# Crystals of space group P4/mmm that contain nitrogen compared by lattice parameter a and shear modulus

The table below lists the lattice parameter a and shear modulus of 8 crystals of space group P4/mmm that contain nitrogen, calculated with LDA in Quantum ESPRESSO 7.5.

```
crystal	a (Å)	shear modulus (GPa)
TiAlN2	2.8952	204.7
Ti2CN	2.9798	222.9
ScAlN2	3.0105	185.6
Nb2CN	3.1027	198.5
Hf2CN	3.1984	215.7
Zr2CN	3.2416	189.0
YScN2	3.2875	147.5
Li5GaTeN2	4.2471	25.4
```

Lattice parameter a and shear modulus tend to move in opposite directions here, with some exceptions. Compare Hf2CN with ScAlN2. The lattice parameter a of Hf2CN is larger (3.1984 Å against 3.0105 Å), yet its shear modulus (215.7 GPa) is higher than that of ScAlN2 (185.6 GPa).